Results for single layers: in-plane Young's modulus and minimum direct gap

In this experiment the in-plane Young's modulus and minimum direct gap of 7 single layers were computed with PW91, and SIESTA 5.4.2 was used for all runs. The table collects the results.

| crystal | in-plane Young's modulus (N/m) | minimum direct gap (eV) |
|---|---|---|
| PbI2 | 13.66 | 2.9 |
| YTeI | 30.28 | 2.5 |
| BiTeI | 26.10 | 1.9 |
| ScTeI | 36.48 | 1.8 |
| HfSeS | 73.84 | 1.6 |
| BiSbTe2Se | 55.10 | 1.1 |
| GeTe | 40.89 | 1.0 |

Of all crystals in the table, PbI2 has the largest minimum direct gap, at 2.9 eV, and GeTe the smallest, at 1.0 eV. As a rule, where the minimum direct gap is larger, the in-plane Young's modulus is lower. The minimum direct gap of HfSeS is larger than that of GeTe, 1.6 eV compared with 1.0 eV, and still its in-plane Young's modulus is higher: 73.84 N/m for HfSeS, 40.89 N/m for GeTe. The 4 crystals that contain iodine have a mean minimum direct gap of 2.3 eV, the others one of 1.2 eV.